I have now computed formation energy and density of states near the Fermi level for 12 crystals that contain titanium with BEEF-vdW, running VASP 6.6.1, and the results are collected in the following table.

```
crystal,structure,formation energy (eV/atom),DOS within 0.2 eV of the Fermi level (states/eV per atom)
TiAlWMo,P4mm,-0.19,0.6
TiTaAlW,P4mm,-0.22,0.6
TiNbAlW,P4mm,-0.22,0.6
TiAlCu,Imma,-0.30,0.7
Ti2Pd3MoGe3,Amm2,-0.43,0.8
Ti2CoRuSb2,R3m,-0.48,1.0
TiMoSi4,F222,-0.48,0.4
TiTaRu2,Heusler,-0.54,1.0
Ti3Ir,Pm-3n,-0.55,1.4
TiIr3,Cu3Au type,-0.71,0.7
Hf2TiC3,I4/mmm,-0.92,0.1
BaNaTi2O6,P4/mmm,-2.73,0.5
```

- Of the crystals in the table, TiAlWMo has the highest formation energy (-0.19 eV/atom) and BaNaTi2O6 the lowest formation energy (-2.73 eV/atom).
- The values of density of states near the Fermi level do not follow the formation energy in any obvious way.
- For the 4 entries that contain aluminium, I get a mean formation energy of -0.23 eV/atom. The other crystals give a mean of -0.85 eV/atom.